# Overview of the calculated work function and density of states near the Fermi level of films with (111) faces that contain molybdenum

The table reports work function and density of states near the Fermi level for 7 films with (111) faces that contain molybdenum. These values were not measured but calculated, with PBE in VASP. Prior to these calculations, the structures were relaxed with PBEsol.

```
crystal       crystal structure                     film  work function (eV)  DOS within 0.2 eV of the Fermi level (states/eV per atom)
W2Mo9(111)                    –   10 Å, W at the surface                 4.2                                                       0.69
Mo(111)                     bcc                    8.1 Å                 4.0                                                       0.72
MnPt6Mo(111)                  –   9 Å, Mo at the surface                 5.4                                                       0.79
Ag2Mo9(111)                   –  10 Å, Ag at the surface                 4.1                                                       0.91
Nb2Mo9(111)                   –  10 Å, Nb at the surface                 3.6                                                       1.01
Co3Mo(111)           Cu3Au type                    4.1 Å                 4.9                                                       1.29
NiMo3(111)           Cu3Au type                    6.6 Å                 4.8                                                       1.31
```

The largest work function in the table is found for MnPt6Mo(111) (5.4 eV), and the smallest work function for Nb2Mo9(111) (3.6 eV). The density of states near the Fermi level and the work function do not appear to be related in any systematic way here.